### Results for films that contain sulfur: mean nearest-neighbour distance and surface energy

Here we summarize PET-OMat-S calculations in UPET of the mean nearest-neighbour distance and surface energy for 14 films that contain sulfur.

| crystal | crystal structure | film | mean nearest-neighbour distance (Å) | surface energy (J/m²) |
|---|---|---|---|---|
| ZnCuS4(001) | P2_1/c | 8.9 Å | 2.19 | 0.2 |
| Pb3TeSeS(010) | Imm2 | 9.5 Å | 2.97 | 0.2 |
| PbSnS2(110) | P4/mmm | 8.7 Å | 2.86 | 0.2 |
| NaBiSeS(11-20) | R3m | 8.2 Å | 2.68 | 0.3 |
| CdS(10-10) | wurtzite | 14.6 Å | 2.52 | 0.3 |
| Cu2GeTeS2(100) | Imm2 | 5.9 Å | 2.31 | 0.3 |
| MgZn3Se2S2(11-20) | P3m1 | 6.0 Å | 2.37 | 0.3 |
| Li2S(11-20) | P6_3/mmc | 3.9 Å | 2.34 | 0.4 |
| YbTlSeS(11-20) | R3m | 8.4 Å | 2.71 | 0.5 |
| LaS(001) | rock salt | 14.5 Å | 2.89 | 0.5 |
| Pb2SeS(11-20) | R-3m | 6.5 Å | 2.83 | 0.5 |
| In2CS(11-20) | R3m | 3.8 Å | 2.23 | 0.6 |
| MnS2(001) | Pa-3 | 5.5 Å | 2.25 | 0.8 |
| ZrS(10-10) | NiAs type | 8.7 Å | 2.57 | 1.0 |

In this table, Pb3TeSeS(010) has the largest mean nearest-neighbour distance, at 2.97 Å, and ZnCuS4(001) the smallest, at 2.19 Å. Knowing the surface energy of a crystal here tells you little about its mean nearest-neighbour distance.